### Computed band gap, mean nearest-neighbour distance and electron affinity for films with (10-10) faces

For 9 films with (10-10) faces, the table gives the band gap, mean nearest-neighbour distance and electron affinity as calculated with LDA in Quantum ESPRESSO 7.5.

\begin{tabular}{lrrrrr}
\hline
crystal & crystal structure & film & band gap (eV) & mean nearest-neighbour distance (Å) & electron affinity (eV) \\
\hline
GaInO3(10-10) & P6\_3/mmc & 11.4 Å & 1.16 & 1.9515 & 5.132 \\
Al4As3N(10-10) & – & 14 Å, N at the surface & 0.93 & 2.2358 & 4.000 \\
AlAs(10-10) & – & 14 Å, As at the surface & 1.38 & 2.4120 & 4.124 \\
InN(10-10) & wurtzite & 12.2 Å & 0.22 & 2.0863 & 5.174 \\
GaAs(10-10) & – & 10 Å, As at the surface & 0.95 & 2.4004 & 4.142 \\
Al4SbAs3(10-10) & – & 14 Å, Sb at the surface & 0.59 & 2.4494 & 4.041 \\
Ga3As2P(10-10) & – & 10 Å, P at the surface & 1.11 & 2.3538 & 4.255 \\
ZnS(10-10) & P6\_3mc & 10.8 Å & 0.97 & 2.2177 & 4.319 \\
Ga3SbAs2(10-10) & – & 10 Å, Sb at the surface & 0.16 & 2.4428 & 4.141 \\
\hline
\end{tabular}

The electron affinity and the mean nearest-neighbour distance run in opposite directions, with a larger electron affinity generally going with a smaller mean nearest-neighbour distance. Compared with Al4As3N(10-10), Ga3SbAs2(10-10) has a larger electron affinity (4.141 eV against 4.000 eV) but a larger mean nearest-neighbour distance (2.4428 Å against 2.2358 Å), contrary to the trend. Separating the 6 crystals that contain arsenic from the rest gives mean values of electron affinity of 4.117 eV and 4.875 eV, respectively. The electron affinity ranges from 4.000 eV for Al4As3N(10-10) to 5.174 eV for InN(10-10).